## Films with (110) faces: calculated electron affinity, ionisation energy and minimum direct gap

We calculated the electron affinity, ionisation energy and minimum direct gap of 10 films with (110) faces with PBE+D3(BJ), using VASP, and the results are collected in the table. The crystal structures were relaxed beforehand with PBEsol.

```json
[
  {"crystal": "In2AsP(110)", "crystal structure": "–", "film": "9 Å, P at the surface", "electron affinity (eV)": 4.2, "ionisation energy (eV)": 5.09, "minimum direct gap (eV)": 0.9},
  {"crystal": "GeO2(110)", "crystal structure": "C222_1", "film": "4.4 Å", "electron affinity (eV)": 4.8, "ionisation energy (eV)": 8.25, "minimum direct gap (eV)": 3.6},
  {"crystal": "BP(110)", "crystal structure": "zinc blende", "film": "19.2 Å", "electron affinity (eV)": 5.1, "ionisation energy (eV)": 5.46, "minimum direct gap (eV)": 1.5},
  {"crystal": "CdSe(110)", "crystal structure": "zinc blende", "film": "8.6 Å", "electron affinity (eV)": 4.3, "ionisation energy (eV)": 5.68, "minimum direct gap (eV)": 1.4},
  {"crystal": "InAs(110)", "crystal structure": "zinc blende", "film": "8.6 Å", "electron affinity (eV)": 4.0, "ionisation energy (eV)": 4.88, "minimum direct gap (eV)": 0.9},
  {"crystal": "SiO2(110)", "crystal structure": "I-42d", "film": "8.8 Å", "electron affinity (eV)": 4.5, "ionisation energy (eV)": 8.16, "minimum direct gap (eV)": 3.7},
  {"crystal": "C(110)", "crystal structure": "diamond", "film": "22.7 Å, H-capped", "electron affinity (eV)": 1.0, "ionisation energy (eV)": 2.95, "minimum direct gap (eV)": 1.9},
  {"crystal": "CsI(110)", "crystal structure": "CsCl type", "film": "6.4 Å", "electron affinity (eV)": 1.5, "ionisation energy (eV)": 4.99, "minimum direct gap (eV)": 3.5},
  {"crystal": "AgAsPI(110)", "crystal structure": "Pmm2", "film": "5.5 Å", "electron affinity (eV)": 4.4, "ionisation energy (eV)": 4.75, "minimum direct gap (eV)": 0.4},
  {"crystal": "SiC(110)", "crystal structure": "zinc blende", "film": "9.2 Å, H-capped", "electron affinity (eV)": 3.1, "ionisation energy (eV)": 5.11, "minimum direct gap (eV)": 2.0}
]
```

The ionisation energy spans from 2.95 eV for C(110) up to 8.25 eV for GeO2(110). There is a tendency here: where the electron affinity is larger, the ionisation energy is mostly higher as well. The tendency does not always hold. For AgAsPI(110) the electron affinity is 4.4 eV, for SiC(110) it is 3.1 eV. The ionisation energy of AgAsPI(110) is 4.75 eV, which is lower than the 5.11 eV of SiC(110).